The table lists ionisation energy, band gap and electron affinity for 7 sheets that contain magnesium, calculated with PBE0@PBE in GPAW 26.7.0. Structures were relaxed beforehand with PBE+D3(BJ).

| crystal | form | ionisation energy (eV) | band gap (eV) | electron affinity (eV) |
|---|---|---|---|---|
| MgCl2 | single layer | 9.60 | 8.19 | 1.410 |
| MgZnCl4 | single layer | 9.37 | 6.88 | 2.493 |
| MgCdCl4 | single layer | 9.33 | 6.50 | 2.836 |
| MgCdI4 | 4 layers | 7.26 | 3.92 | 3.333 |
| Mg2SnBr6 | 2 layers | 7.09 | 4.23 | 2.863 |
| MgPb3I8 | 2 layers | 6.92 | 3.90 | 3.022 |
| Mg2H2O3 | 2 layers | 5.53 | 5.00 | 0.531 |

MgCl2 has the highest ionisation energy in the table, 9.60 eV, and Mg2H2O3 the lowest, 5.53 eV. A higher ionisation energy tends to go with a larger band gap in this set. The trend breaks for MgCdI4 and Mg2H2O3. Although the ionisation energy of MgCdI4 is higher, at 7.26 eV against 5.53 eV, its band gap of 3.92 eV is smaller than the 5.00 eV of Mg2H2O3. Mean ionisation energy: 9.43 eV for the 3 entries that contain chlorine, 6.70 eV for the rest.